We compute the band gaps of 10 crystals that contain silicon with mBJ, using VASP, and collect the results in the table. We take the crystal structures as relaxed with PBEsol and do not relax them again. The formula alone fixes the mean atomic mass, so the calculations do not affect it.

```
crystal	structure	mean atomic mass (u)	band gap (eV)
Ru4Si3Ge	R3	70	0.22
SiGe4Sn	C2	73	0.71
Si2GeSnC4	Pm	37	1.66
SiGePb2O8	P3	54	3.03
YTaSi2O8	I-4m2	38	4.82
Si3N4	P31c	20	6.12
SiGeO4	C2	27	6.43
Hf2SiGeO8	I-4m2	49	6.84
MgSiO3	C2/c	20	6.96
Al2SiO5	C2/c	20	7.52
```

Where the band gap is larger, the mean atomic mass is usually lower. One exception involves Hf2SiGeO8 and Si2GeSnC4. The band gap of Hf2SiGeO8 is larger (6.84 eV against 1.66 eV), but its mean atomic mass is higher (49 u against 37 u). Despite a similar band gap, 6.84 eV for Hf2SiGeO8 and 6.96 eV for MgSiO3, the two differ clearly in the mean atomic mass: 49 u against 20 u. Splitting the table, we find a mean band gap of 5.93 eV for the 6 crystals that contain oxygen and of 2.18 eV for all others.